The following table gives calculated values for the work function and mean nearest-neighbour distance of 10 films that contain hafnium. All values come from PBEsol calculations performed in VASP.

| crystal | crystal structure | film | work function (eV) | mean nearest-neighbour distance (Å) |
|---|---|---|---|---|
| Hf3Ti(10-10) | – | 11 Å, Ti at the surface | 4.2 | 2.985 |
| Hf2Cu(100) | I4/mmm | 7.8 Å | 3.6 | 2.744 |
| LiHf3Ge2(101) | – | 8 Å, Li at the surface | 3.8 | 2.689 |
| ZrHfNi2(001) | – | 8 Å, Zr at the surface | 4.0 | 2.546 |
| Hf3Ti2Si10(001) | – | 9 Å, Ti at the surface | 4.6 | 2.494 |
| HfNi2Si2(100) | I4/mmm | 5.6 Å | 4.7 | 2.322 |
| ZrHfC2(100) | P4/nmm | 8.2 Å | 3.7 | 2.241 |
| HfC(110) | rock salt | 8.1 Å | 3.8 | 2.231 |
| HfTa2C3(010) | Immm | 9.0 Å | 3.5 | 2.160 |
| Hf3V2C5(001) | – | 12 Å, V at the surface | 4.5 | 2.099 |

The extremes of the work function in this set are HfNi2Si2(100), at 4.7 eV, and HfTa2C3(010), at 3.5 eV, the former being the largest and the latter the smallest. The mean nearest-neighbour distance and the work function show no evident connection across these crystals.